# Computed substitution energy and change in volume per atom of point defects in crystals that contain niobium

The table below holds calculated values of substitution energy and change in volume per atom for 6 point defects in crystals that contain niobium. All of them come from HSE06 runs in the unnamed plane-wave code.

| crystal | crystal structure | defect | substitution energy (eV) | change in volume (%) |
|---|---|---|---|---|
| Nb3Te | Pm-3n | I-doped, cell of 32 atoms | 2.4 | 0.14 |
| Ta2Nb4C3 | Cm | W-doped, cell of 27 atoms | 0.8 | -0.84 |
| Nb2C | CdI2 type | Si-doped, cell of 27 atoms | 3.4 | 3.12 |
| NbN | NiAs type | As-doped, cell of 36 atoms | 5.8 | 3.68 |
| TaNb3Al12 | P2/m | Ga-doped, cell of 32 atoms | 0.1 | 0.03 |
| Nb | bcc | Cr-doped, cell of 32 atoms | 1.4 | -1.12 |

Of all entries, As-doped NbN reaches the highest substitution energy (5.8 eV), while Ga-doped TaNb3Al12 stays at the lowest (0.1 eV). In most pairs of crystals, the one with the higher substitution energy also has the larger change in volume per atom. Cr-doped Nb breaks the pattern relative to Ga-doped TaNb3Al12. Its substitution energy is higher (1.4 eV against 0.1 eV), and still its change in volume per atom is smaller (-1.12 % against 0.03 %). All defects here are neutral. Their energies assume that atoms are exchanged with the pure elements.